Crystals of space group P2/m that contain nitrogen, calculated lattice parameter b, formation energy and lattice parameter a

The table below lists the lattice parameter b, formation energy and lattice parameter a of 6 crystals of space group P2/m that contain nitrogen, calculated with PBEsol in Quantum ESPRESSO. Keep in mind that the mean atomic mass comes from the formula alone, not from the calculations.

| crystal | mean atomic mass (u) | b (Å) | formation energy (eV/atom) | a (Å) |
|---|---|---|---|---|
| YSc2AlN4 | 33 | 3.179 | −1.68 | 5.50 |
| Hf5TaN6 | 96 | 3.162 | −1.82 | 5.49 |
| TiNb7N8 | 51 | 3.072 | −1.31 | 5.34 |
| YSc2GaN4 | 38 | 3.196 | −1.45 | 5.55 |
| YSc7N8 | 32 | 3.195 | −2.05 | 5.54 |
| YSc2InN4 | 44 | 3.273 | −1.45 | 5.62 |

The lattice parameter a ranges from 5.34 Å for TiNb7N8 to 5.62 Å for YSc2InN4. Ranking by the lattice parameter a reproduces the ranking by the lattice parameter b exactly.